## Table of computed formation energy, bulk modulus and lattice parameter a for crystals with the rock-salt structure

The table lists the formation energy, bulk modulus and lattice parameter a of 9 crystals with the rock-salt structure. We calculate all values with PET-MAD-S 1.6 in UPET.

| crystal | formation energy (eV/atom) | bulk modulus (GPa) | a (Å) |
|---|---|---|---|
| LiF | -3.188 | 70 | 4.01 |
| HfN | -1.907 | 232 | 4.53 |
| SiSn | 0.465 | 60 | 5.66 |
| SnS | -0.425 | 56 | 5.83 |
| GeTe | -0.017 | 49 | 5.97 |
| LiI | -1.506 | 21 | 5.99 |
| SnTe | -0.284 | 38 | 6.39 |
| TlCl | -1.193 | 21 | 6.44 |
| PbTe | -0.528 | 38 | 6.55 |

The lattice parameter a and the bulk modulus run in opposite directions: where the lattice parameter a is larger, the bulk modulus is usually lower. One exception is PbTe: its lattice parameter a is larger than that of LiI (6.55 Å against 5.99 Å), yet its bulk modulus is higher (38 GPa against 21 GPa).